On the basal-plane Drude plasma energy, phonon-limited resistivity at 300 K, c-axis product of resistivity and mean free path and lattice parameter a of crystals of space group P-4m2 that contain antimony

Calculations with PBEsol in the unnamed code provide the basal-plane Drude plasma energy, phonon-limited resistivity at 300 K, c-axis product of resistivity and mean free path and lattice parameter a of 7 crystals of space group P-4m2 that contain antimony, which are set out in the table below.

```
crystal	basal-plane Drude plasma energy (eV)	resistivity from phonons at 300 K (μΩ cm)	c-axis product of resistivity and mean free path (×10⁻¹⁶ Ω m²)	a (Å)
Zr2AlSb3	4.35	28.38	126.18	3.9052
In2Ni2SnSb	5.16	14.36	19.08	4.3718
In2Cu2SnSb	6.48	10.15	11.77	4.5055
In2Au2SnSb	5.99	20.28	13.07	4.6847
Zr2CuSb3	4.06	43.21	37.63	3.8755
Zr2GaSb3	4.49	27.46	94.21	3.8934
Zr2PdSb3	4.45	39.21	69.41	3.9139
```

The largest lattice parameter a in the table is found for In2Au2SnSb, namely 4.6847 Å, and the smallest for Zr2CuSb3, namely 3.8755 Å. There is a general tendency for the lattice parameter a to increase along with the basal-plane Drude plasma energy: a higher basal-plane Drude plasma energy usually goes together with a larger lattice parameter a. The comparison between In2Cu2SnSb and In2Au2SnSb does not fit this picture. The basal-plane Drude plasma energy of In2Cu2SnSb is 6.48 eV, higher than the 5.99 eV of In2Au2SnSb, but the lattice parameter a of In2Cu2SnSb is smaller, at 4.5055 Å compared with 4.6847 Å. Taken as a group, the 3 crystals that contain indium show a mean lattice parameter a of 4.5207 Å, compared with 3.8970 Å for the others.